The table lists the volume per atom and minimum optical phonon frequency of 15 crystals that contain indium, calculated with PBEsol in GPAW 26.7.0. The mean atomic mass follows from the formula of each crystal and therefore does not depend on the calculations.

| crystal | structure | volume per atom (Å³) | min. optical phonon at Γ (cm⁻¹) | mean atomic mass (u) |
|---|---|---|---|---|
| KInSe2 | P-4m2 | 34.1 | 35.50 | 78.0 |
| In2Te5 | I4/m | 32.9 | 39.57 | 123.9 |
| GaInSb2 | P-4m2 | 31.3 | 41.75 | 107.0 |
| GaIn3Sb2As2 | Pmm2 | 29.7 | 36.71 | 100.9 |
| BaIn3 | Cu3Au type | 29.5 | 38.70 | 120.4 |
| GaIn3Te4 | Cmmm | 27.8 | 34.02 | 115.6 |
| AlInAs2 | P3m1 | 25.4 | 50.70 | 72.9 |
| Al2InBiP2 | Cm | 25.3 | 50.14 | 73.3 |
| InCuSe2 | P3m1 | 24.1 | 31.52 | 84.1 |
| MgInGe | half-Heusler | 23.8 | 127.35 | 70.6 |
| Al3InP4 | P-43m | 21.6 | 91.20 | 40.0 |
| InIr3 | Cu3Au type | 15.2 | 100.32 | 172.9 |
| AlInCO | P3m1 | 13.7 | 123.14 | 42.5 |
| Sc2InN3 | I4/mmm | 11.6 | 133.22 | 41.1 |
| MnInH3 | R3m | 8.0 | 92.26 | 34.6 |

- There is a general tendency for the minimum optical phonon frequency to be lower where the volume per atom is larger.
- The tendency does not hold for GaInSb2 and InCuSe2. The volume per atom of GaInSb2, 31.3 Å³, is larger than that of InCuSe2, 24.1 Å³, but its minimum optical phonon frequency, 41.75 cm⁻¹, is higher than the 31.52 cm⁻¹ of InCuSe2.
- Likewise, In2Te5 has a larger volume per atom than GaIn3Te4 (32.9 Å³ versus 27.8 Å³), while the minimum optical phonon frequency of In2Te5 is higher (39.57 cm⁻¹ versus 34.02 cm⁻¹).
- InCuSe2 and MgInGe have nearly the same volume per atom (24.1 Å³ and 23.8 Å³) but clearly different minimum optical phonon frequencies (31.52 cm⁻¹ and 127.35 cm⁻¹).